# Crystals of space group P3m1 that contain sulfur: band gap and effective hole mass

Values of band gap and effective hole mass are given for 6 crystals of space group P3m1 that contain sulfur. All were calculated with PBEsol in GPAW. Lattice parameters and atomic positions come from an earlier relaxation with PBE+D3(BJ).

\begin{tabular}{lrr}
\hline
crystal & band gap (eV) & hole mass (mₑ) \\
\hline
Mo2TeSe2S & 0.308 & 1.010 \\
WMo3SeS7 & 0.514 & 0.935 \\
Ga3InSe3S & 0.625 & 0.211 \\
Mo2SeS3 & 0.636 & 0.784 \\
Sn3SeS5 & 0.711 & 0.544 \\
AlGaSeS & 1.124 & 0.394 \\
\hline
\end{tabular}

Crystals with a larger effective hole mass tend to have a smaller band gap. Against the trend, Sn3SeS5, although its effective hole mass (0.544 mₑ) is larger than that of Ga3InSe3S (0.211 mₑ), has a band gap of 0.711 eV, which is larger than the 0.625 eV of Ga3InSe3S. Of all entries, Mo2TeSe2S has the largest effective hole mass, 1.010 mₑ, and Ga3InSe3S the smallest effective hole mass, 0.211 mₑ. Averaged over the 3 crystals that contain molybdenum, the effective hole mass is 0.910 mₑ. Over the others it is 0.383 mₑ.